For 16 crystals of space group Pmm2, I calculated the density of states near the Fermi level, formation energy, volume per atom and density with PBE as implemented in VASP. The results are collected in the following table.

```
crystal	DOS within 0.2 eV of the Fermi level (states/eV per atom)	formation energy (eV/atom)	volume per atom (Å³)	density (g/cm³)
CoNi3PdPt3	1.379	-0.0589	13.423	14.33
Zr4Hf3In	0.902	-0.0605	22.841	9.23
IrRu3	0.858	-0.0454	13.933	14.76
FeCo2Ni	0.855	-0.0126	11.094	8.70
GaNi6Bi	0.808	-0.0493	12.783	10.24
MnCoNiPd	0.770	-0.0106	12.823	9.03
Ti2V2CN3	0.550	-1.2273	9.258	5.64
PtIrWMo	0.520	-0.3201	15.237	18.17
KYPt2As2	0.483	-0.7426	22.463	8.23
Ga3Au3Sn2	0.468	-0.0341	23.540	9.15
TiWGe2	0.430	-0.1242	15.936	9.82
Pd2SiGe	0.419	-0.3217	16.877	7.71
In2NiCuAg4	0.401	0.0271	17.184	9.46
In3Cu3Sb2	0.394	0.1006	23.036	7.02
K2TaNbS6	0.128	-0.9921	25.547	3.54
Ag2Hg2BrCl3	0.127	-0.3749	27.438	6.08
```

There is a general tendency for the density of states near the Fermi level to be lower when the volume per atom is larger. For Zr4Hf3In and Ti2V2CN3, the trend is reversed: Zr4Hf3In has the larger volume per atom of the two (22.841 Å³ and 9.258 Å³), but the density of states near the Fermi level of Zr4Hf3In (0.902 states/eV per atom) is higher than that of Ti2V2CN3 (0.550 states/eV per atom). In this set, the density of states near the Fermi level is highest for CoNi3PdPt3 and lowest for Ag2Hg2BrCl3.